**Crystals that contain silver: elastic constant C33, elastic constant C13, Young's modulus and density**

Below are the elastic constant C33, elastic constant C13, Young's modulus and density for 11 crystals that contain silver. I computed every value with PET-OMat-S in UPET 0.3.1.

| crystal | C33 (GPa) | C13 (GPa) | Young's modulus (GPa) | density (g/cm³) |
|---|---|---|---|---|
| Co3NiCu8Ag4 (P3m1) | 213.05 | 81.79 | 123.8 | 9.235 |
| EuCo3Ag2 (P6/mmm) | 189.25 | 50.59 | 121.6 | 8.855 |
| HfTiAg (I4mm) | 142.07 | 93.34 | 115.7 | 9.695 |
| Mn2CoAgSb2 (R3m) | 134.46 | 63.70 | 83.3 | 7.480 |
| AlAg (NiAs type) | 175.21 | 56.75 | 74.2 | 6.637 |
| CoAg2Sn (P4/nmm) | 96.84 | 82.68 | 67.6 | 9.626 |
| Cu3Ag3N2 (P-4m2) | 164.70 | 43.32 | 64.2 | 6.622 |
| Li5AlAgSn (R3m) | 87.40 | 10.33 | 54.4 | 3.483 |
| CuAg3 (I4/mmm) | 111.99 | 87.13 | 51.6 | 9.813 |
| MgAgSb (P4/nmm) | 94.04 | 44.36 | 43.4 | 6.156 |
| GaAg6Sn (P-6m2) | 94.77 | 62.03 | 29.3 | 9.361 |

I get the lowest Young's modulus for GaAg6Sn (29.3 GPa) and the highest Young's modulus for Co3NiCu8Ag4 (123.8 GPa). On the whole the elastic constant C33 goes up with the Young's modulus, with some exceptions. Compare HfTiAg and AlAg. The Young's modulus of HfTiAg is higher (115.7 GPa against 74.2 GPa), and still its elastic constant C33 is lower (142.07 GPa against 175.21 GPa). Mean Young's modulus: 99.1 GPa over the 4 crystals that contain cobalt, 61.8 GPa over all others.